**Crystals of space group Amm2: density, formation energy and mean nearest-neighbour distance from calculation**

We calculated the density, formation energy and mean nearest-neighbour distance of 13 crystals of space group Amm2 using SevenNet-0+D3(BJ) as implemented in SevenNet. The table below collects the values.

<table>
<tr><th>crystal</th><th>density (g/cm³)</th><th>formation energy (eV/atom)</th><th>mean nearest-neighbour distance (Å)</th></tr>
<tr><td>Ca2NbBiO6</td><td>3.72</td><td>−2.3968</td><td>2.0166</td></tr>
<tr><td>Sr2NbBiO6</td><td>4.08</td><td>−2.3894</td><td>2.0453</td></tr>
<tr><td>NaLaTi2O6</td><td>5.00</td><td>−3.1478</td><td>2.0813</td></tr>
<tr><td>KScSn2O6</td><td>5.14</td><td>−2.0707</td><td>2.1007</td></tr>
<tr><td>BaSrTi2O6</td><td>5.51</td><td>−3.2489</td><td>2.0734</td></tr>
<tr><td>BaSrZr2O6</td><td>5.62</td><td>−3.3298</td><td>2.2359</td></tr>
<tr><td>Sr2ZrHfO6</td><td>6.28</td><td>−3.3961</td><td>2.1840</td></tr>
<tr><td>KScHf2O6</td><td>6.48</td><td>−3.2275</td><td>2.0972</td></tr>
<tr><td>Ba2NbBiO6</td><td>6.61</td><td>−2.4624</td><td>2.1520</td></tr>
<tr><td>Ba2HfTiO6</td><td>7.09</td><td>−3.3645</td><td>2.1383</td></tr>
<tr><td>SrHf2SnO6</td><td>7.74</td><td>−3.0588</td><td>2.1151</td></tr>
<tr><td>BaSrHf2O6</td><td>7.88</td><td>−3.5040</td><td>2.2371</td></tr>
<tr><td>WMoSe4</td><td>8.22</td><td>−0.6966</td><td>2.5323</td></tr>
</table>

No crystal in the table exceeded the density of WMoSe4, which came to 8.22 g/cm³, and none fell below the 3.72 g/cm³ of Ca2NbBiO6. Broadly, the crystals with the larger mean nearest-neighbour distances were also those with the higher densities. One exception was BaSrZr2O6 compared with SrHf2SnO6. Its mean nearest-neighbour distance was larger, at 2.2359 Å versus 2.1151 Å, but its density, at 5.62 g/cm³, was lower than the 7.74 g/cm³ of SrHf2SnO6. Sr2ZrHfO6 and Ba2HfTiO6 likewise went against the trend. With 2.1840 Å, Sr2ZrHfO6 had a larger mean nearest-neighbour distance than Ba2HfTiO6 with 2.1383 Å, while the density of Sr2ZrHfO6, 6.28 g/cm³, was lower than that of Ba2HfTiO6, 7.09 g/cm³. The mean nearest-neighbour distance hardly separated BaSrZr2O6 from BaSrHf2O6 (2.2359 Å against 2.2371 Å). The density did, at 5.62 g/cm³ against 7.88 g/cm³.